# Crystals that contain sodium and their formation energy and maximum atomic spin moment

For this table we took 11 crystals that contain sodium and ran PBEsol calculations in VASP to get their formation energy and maximum atomic spin moment. The mean atomic mass in the table was not a calculated result. It followed directly from the formula.

```
crystal    structure  formation energy (eV/atom)  mean atomic mass (u)  max. spin moment of an atom (μB)
NaMnF4          Cmmm                      -2.544                    26                             3.656
Na3CoF6        Fm-3m                      -2.301                    24                             3.100
NaGdSeS          R3m                      -1.782                    73                             6.774
Na2FeO3       Cmc2_1                      -1.463                    25                             2.605
K2NaCoF6       F-43m                      -2.312                    27                             3.103
NaV2O5          Cmcm                      -2.377                    26                             0.537
NaTiNCl          R3m                      -1.261                    30                             0.764
NaMn4O8         R-3m                      -1.806                    29                             2.608
Na2LaNdO4      I-4m2                      -2.728                    49                             2.830
KNa2CrF6       Fm-3m                      -2.613                    25                             2.789
KNaFeF4         I4mm                      -2.346                    28                             3.549
```

Looking down the formation energy column, NaTiNCl came out on top with -1.261 eV/atom, while Na2LaNdO4 was at the other end with -2.728 eV/atom. Knowing the maximum atomic spin moment of a crystal in this set told us little about its formation energy. We grouped together the 5 crystals that contain fluorine. Their formation energy averaged -2.423 eV/atom, while the other crystals averaged -1.903 eV/atom.